**Computed band gaps of selected crystals of space group Pm that contain sulfur**

The table below gives the band gaps of 6 crystals of space group Pm that contain sulfur, calculated with PBE+D3 in CP2K. These calculations start from structures that had already been relaxed with PBE+D3(BJ). The column for mean atomic mass needs no calculation, since the formula determines it.

```
crystal        mean atomic mass (u)  band gap (eV)
Bi3SbTe3S3                    122.8           0.35
Bi2Sb2Te5S                    133.2           0.25
Sn2SeS3                        68.8           0.92
Bi2Sb2Te2Se3S                 118.6           0.51
Sb4S4I3Br                      89.7           1.43
Sn4Se7S                        88.3           0.39
```

In most cases, a crystal whose mean atomic mass is higher has a smaller band gap. The trend does not hold for Bi2Sb2Te2Se3S and Sn4Se7S. Although Bi2Sb2Te2Se3S has a higher mean atomic mass (118.6 u versus 88.3 u), its band gap is larger, at 0.51 eV compared with 0.39 eV. The crystals Sb4S4I3Br and Sn4Se7S have nearly the same mean atomic mass (89.7 u and 88.3 u), but clearly different values of the band gap: 1.43 eV and 0.39 eV.